We report here the formation energy and net spin moment per atom of 10 crystals of four elements, as calculated at the HSE06 level in the unnamed code. The mean atomic mass is not a calculated quantity but follows directly from the chemical formula.

\begin{tabular}{lrrrr}
\hline
crystal & structure & mean atomic mass (u) & formation energy (eV/atom) & net moment per atom (μB) \\
\hline
Ca2LiRuO6 & I4/m & 28 & -1.75 & 0.1 \\
ZrTiV2O8 & P1 & 31 & -2.95 & 0.2 \\
Ca2ScRuO6 & Fm-3m & 32 & -2.48 & 0.3 \\
KNaMnCl6 & P312 & 37 & -1.41 & 0.3 \\
BaSr2Fe3O9 & P-3m1 & 42 & -2.02 & 0.8 \\
V2Co4Si3Ge & Amm2 & 49 & -0.18 & 0.6 \\
Al4CoAs4Se & R3m & 55 & -0.65 & 0.3 \\
MnCoAuGe & F-43m & 96 & -0.17 & 1.6 \\
FeCoNi4Pt3 & Cm & 104 & -0.37 & 1.2 \\
MnCd4Te4Se & R3m & 109 & -0.65 & 0.5 \\
\hline
\end{tabular}

Broadly speaking, the mean atomic mass follows the formation energy: where one is higher, the other is usually higher. V2Co4Si3Ge and MnCd4Te4Se depart from this pattern: with -0.18 eV/atom against -0.65 eV/atom, V2Co4Si3Ge has the higher formation energy, yet its mean atomic mass of 49 u is lower than the 109 u found for MnCd4Te4Se.

The same holds for Ca2LiRuO6 relative to Ca2ScRuO6. Although the formation energy of Ca2LiRuO6 (-1.75 eV/atom) is higher than that of Ca2ScRuO6 (-2.48 eV/atom), the mean atomic mass of Ca2LiRuO6 (28 u) is lower than that of Ca2ScRuO6 (32 u). Values of the formation energy range from -2.95 eV/atom for ZrTiV2O8 to -0.17 eV/atom for MnCoAuGe.